## Calculated values for films with (10-10) faces, maximum atomic spin moment and work function

The following table gives calculated maximum atomic spin moment and work function for 8 films with (10-10) faces. The calculations used PBE and were carried out in VASP. Structural relaxation was done separately, with PBEsol, ahead of the calculations reported here.

```
crystal          crystal structure                     film  max. spin moment of an atom (μB)  work function (eV)
FeCo(10-10)                   R-3m                    5.7 Å                               2.8                 4.5
Mn3CrTe4(10-10)              P-3m1                    7.1 Å                               3.7                 4.5
CoSn(10-10)                 P6/mmm                    6.0 Å                               0.8                 4.3
Fe3TeSe2(10-10)                  –  10 Å, Te at the surface                               2.0                 4.6
CrTe(10-10)              NiAs type                    7.0 Å                               3.7                 4.4
FeSe(10-10)                      –  10 Å, Se at the surface                               2.2                 4.9
Co(10-10)                      hcp                   12.8 Å                               1.8                 4.7
FeNi(10-10)                   R-3m                    5.7 Å                               2.9                 4.6
```

The 3 crystals that contain cobalt have a mean maximum atomic spin moment of 1.8 μB. The others average 2.9 μB. There is no clear connection here between work function and maximum atomic spin moment.